# Substitution energy, density of states near the Fermi level and change in volume per atom for a set of point defects in crystals that contain niobium

This table gives calculated values of substitution energy, density of states near the Fermi level and change in volume per atom for 16 point defects in crystals that contain niobium. The calculations were done with PBEsol in VASP.

| crystal | crystal structure | defect | substitution energy (eV) | DOS within 0.4 eV of the Fermi level (states/eV per atom) | change in volume (%) |
|---|---|---|---|---|---|
| Ti2NbN3 | I4/mmm | Bi-doped, cell of 30 atoms | 7.48 | 0.44 | 4.32 |
| TaNbCN | P3m1 | Se-doped, cell of 36 atoms | 3.97 | 0.36 | 3.38 |
| Nb2CS | P6_3/mmc | Te-doped, cell of 32 atoms | 2.57 | 0.45 | 2.33 |
| NbCrN | P4/nmm | W-doped, cell of 24 atoms | 1.79 | 0.40 | −0.55 |
| TaNb2N3 | P-6m2 | W-doped, +1.5% biaxial strain in the (0001) plane, cell of 24 atoms | 1.74 | 0.10 | −0.26 |
| Sr2TiNbO6 | I4/m | K-doped, cell of 30 atoms | 1.61 | 0.18 | −0.22 |
| TaNbSi4 | P2 | W-doped, cell of 36 atoms | 0.86 | 0.31 | −0.63 |
| Nb2SnC | P6_3/mmc | Pb-doped, cell of 32 atoms | 0.71 | 0.49 | 0.52 |
| TaNbAl6 | Cmmm | Cu-doped, cell of 32 atoms | 0.50 | 0.25 | −0.47 |
| TaNb2Ru2W | P4mm | V-doped, cell of 24 atoms | 0.30 | 0.90 | −1.13 |
| TaNbCo4 | F-43m | Zn-doped, cell of 24 atoms | 0.26 | 1.39 | 1.05 |
| NbRu3 | P4/mmm | Cu-doped, −1.6% biaxial strain in the (001) plane, cell of 32 atoms | 0.10 | 1.01 | −0.27 |
| NbCr2 | cubic Laves | V-doped, cell of 24 atoms | −0.23 | 1.07 | 0.57 |
| Nb3Pt | Pm-3n | Zr-doped, cell of 32 atoms | −0.27 | 1.01 | 0.65 |
| TiNbO4 | Pmma | Zr-doped, cell of 24 atoms | −0.38 | 0.58 | 3.09 |
| NbW2 | cubic Laves | Sc-doped, cell of 24 atoms | −0.79 | 0.82 | 0.53 |

In most cases, a crystal whose density of states near the Fermi level is higher has a lower substitution energy. Compare Bi-doped Ti2NbN3 with K-doped Sr2TiNbO6. Although Bi-doped Ti2NbN3 has the higher density of states near the Fermi level of the two (0.44 states/eV per atom and 0.18 states/eV per atom), its substitution energy of 7.48 eV is higher than the 1.61 eV of K-doped Sr2TiNbO6.

We see this again for Te-doped Nb2CS and Cu-doped TaNbAl6. Here Te-doped Nb2CS has the higher density of states near the Fermi level, 0.45 states/eV per atom compared with 0.25 states/eV per atom for Cu-doped TaNbAl6. Even so, its substitution energy is higher, at 2.57 eV as opposed to 0.50 eV. Averaged over the 4 crystals that contain nitrogen, the substitution energy is 3.75 eV, compared with 0.44 eV for the remaining crystals. All defects here are neutral. Their energies refer to atoms exchanged with the pure elements.